Calculated values: Poisson's ratio, Young's modulus and density of crystals of space group P6_3mc

Calculation setup: PBEsol, code unnamed. The table gives Poisson's ratio, Young's modulus and density for 7 crystals of space group P6_3mc.

| crystal | Poisson's ratio | Young's modulus (GPa) | density (g/cm³) |
|---|---|---|---|
| ZrTiO4 | 0.42 | 42 | 2.07 |
| NaCdP | 0.28 | 43 | 3.67 |
| AlGaInSb3 | 0.28 | 62 | 5.19 |
| LiLaGe | 0.22 | 94 | 5.33 |
| LiYGe | 0.17 | 134 | 4.80 |
| LiScGe | 0.17 | 145 | 4.14 |
| MoN | 0.24 | 578 | 9.30 |

- In most cases, the crystal with the higher Poisson's ratio has the lower Young's modulus.
- MoN goes against this: its Poisson's ratio is higher than that of LiYGe (0.24 against 0.17), yet its Young's modulus is higher (578 GPa against 134 GPa).
- 3 of the crystals contain germanium. Their mean Poisson's ratio is 0.19, compared with 0.30 for the rest.